### Crystals of space group Pmma: Fermi velocity, lattice parameter b, volume per atom and lattice parameter c

Calculated Fermi velocity, lattice parameter b, volume per atom and lattice parameter c are given for 9 crystals of space group Pmma. The calculations used r2SCAN and were run in the unnamed plane-wave code.

| crystal | mean Fermi velocity (×10⁵ m/s) | b (Å) | volume per atom (Å³) | c (Å) |
|---|---|---|---|---|
| MgZn | 10.2 | 3.0886 | 17.309 | 4.89 |
| NbIr | 4.4 | 2.8296 | 15.949 | 4.90 |
| IrMo | 5.9 | 2.7580 | 14.727 | 4.82 |
| CoW | 4.2 | 2.6396 | 12.813 | 4.55 |
| FeNi | 4.7 | 2.5012 | 11.269 | 4.33 |
| ZnPb | 10.9 | 3.8379 | 24.538 | 6.05 |
| IrW | 6.0 | 2.7662 | 14.874 | 4.83 |
| VPt | 3.3 | 2.6813 | 14.016 | 4.78 |
| PtMo | 4.1 | 2.7292 | 15.125 | 4.95 |

In general, the Fermi velocity is higher where the lattice parameter b is larger. The relation is a tendency, not a rule. PtMo and FeNi do not follow this tendency. PtMo has the larger lattice parameter b (2.7292 Å against 2.5012 Å), but its Fermi velocity (4.1 ×10⁵ m/s) is lower than that of FeNi (4.7 ×10⁵ m/s). Another case: with lattice parameter b values of 2.8296 Å for NbIr and 2.7580 Å for IrMo, NbIr has the larger lattice parameter b, while its Fermi velocity of 4.4 ×10⁵ m/s is lower than the value of 5.9 ×10⁵ m/s found for IrMo. ZnPb has the highest Fermi velocity in this set (10.9 ×10⁵ m/s). The lowest value is that of VPt (3.3 ×10⁵ m/s).